### Maximum atomic spin moment, density of states near the Fermi level and degree of spin polarisation near the Fermi level of crystals of space group P4mm

We calculate the maximum atomic spin moment, density of states near the Fermi level and degree of spin polarisation near the Fermi level of 8 crystals of space group P4mm. We use r2SCAN and run the calculations in Quantum ESPRESSO. The table below shows the results. Before these calculations we relax all structures with PBE. Mean atomic mass is a property of the formula. It is not an output of the calculations.

| crystal | max. spin moment of an atom (μB) | DOS within 0.2 eV of the Fermi level (states/eV per atom) | mean atomic mass (u) | degree of spin polarisation (%) |
|---|---|---|---|---|
| FeNi | 3.11 | 0.739 | 57 | 61.34 |
| TiAlCoNi | 1.35 | 0.419 | 48 | 37.21 |
| FeCo3Ni3Pt | 3.23 | 0.810 | 75 | 67.67 |
| MnFeCo3Ni3 | 3.68 | 0.637 | 58 | 51.38 |
| MnFeCo3Pt3 | 3.95 | 0.679 | 109 | 56.87 |
| MnFe3Pd2Pt2 | 4.13 | 0.592 | 103 | 59.01 |
| FeCo2Pd | 3.28 | 0.755 | 70 | 67.35 |
| NbAlCoNi | 0.41 | 0.579 | 59 | 3.92 |

As a rule, a higher mean atomic mass comes with a larger maximum atomic spin moment. The rule is a tendency, not a law. MnFeCo3Ni3 has a mean atomic mass of 58 u and a maximum atomic spin moment of 3.68 μB. FeCo3Ni3Pt has a higher mean atomic mass, 75 u. Its maximum atomic spin moment, 3.23 μB, is nonetheless smaller. This pair goes against the trend. Group the crystals. Those that contain manganese (3 of them) average 3.92 μB in maximum atomic spin moment. The remaining ones average 2.28 μB. A similar mean atomic mass does not mean a similar maximum atomic spin moment. MnFeCo3Ni3 has 58 u and NbAlCoNi has 59 u, but the maximum atomic spin moment is 3.68 μB for MnFeCo3Ni3 and 0.41 μB for NbAlCoNi. NbAlCoNi shows the smallest maximum atomic spin moment, 0.41 μB. MnFe3Pd2Pt2 shows the largest, 4.13 μB.